In the table that follows, 10 crystals of the CsCl type are listed together with their volume per atom, elastic constant C12 and elastic constant C44. These values were not measured but calculated, with PBE in VASP 6.6.1.

```
crystal  volume per atom (Å³)  C12 (GPa)  C44 (GPa)
MnCo                   11.610        146      128.4
GaNi                   12.423        142       79.7
MnRu                   13.380        168      151.4
CdCu                   16.465         83       56.4
TiAg                   17.707        103       65.2
MnCd                   17.958         70       64.7
HfAu                   19.603        151       32.9
ScCd                   22.271         58       57.2
RbCl                   32.001          5        5.1
TlI                    39.354          9        4.5
```

The volume per atom and the elastic constant C44 largely ran against each other: a larger volume per atom usually came with a lower elastic constant C44. One exception was MnCd: its volume per atom was larger than that of CdCu (17.958 Å³ against 16.465 Å³), yet its elastic constant C44, 64.7 GPa, was higher than the 56.4 GPa of CdCu.